**Crystals of space group F-43m: calculated formation energy, density and volume per atom**

For 8 crystals of space group F-43m, the formation energy, density and volume per atom given below were computed with VASP at the r2SCAN level.

| crystal | formation energy (eV/atom) | density (g/cm³) | volume per atom (Å³) |
|---|---|---|---|
| SrCaZrTiO6 | −3.490 | 4.681 | 12.870 |
| LaTiFePbO6 | −2.653 | 7.456 | 12.156 |
| In5CuO8 | −1.623 | 6.778 | 13.398 |
| CsRbAgAuCl6 | −1.248 | 4.553 | 26.841 |
| Li2CdAg | −0.221 | 5.583 | 17.412 |
| BaTiGaIr | 0.095 | 9.520 | 19.498 |
| CdAg2Pb | 0.140 | 10.246 | 21.690 |
| Cu2AuBi | 0.345 | 12.337 | 17.937 |

Of all entries, Cu2AuBi shows the highest density, 12.337 g/cm³, whereas the density of CsRbAgAuCl6, 4.553 g/cm³, is the lowest. With some exceptions, the crystals with a higher formation energy also show a higher density. A counterexample is given by CsRbAgAuCl6 and LaTiFePbO6. With a formation energy of −1.248 eV/atom, CsRbAgAuCl6 exceeds LaTiFePbO6 (−2.653 eV/atom) in this respect, but its density, 4.553 g/cm³, is lower than the 7.456 g/cm³ found for LaTiFePbO6.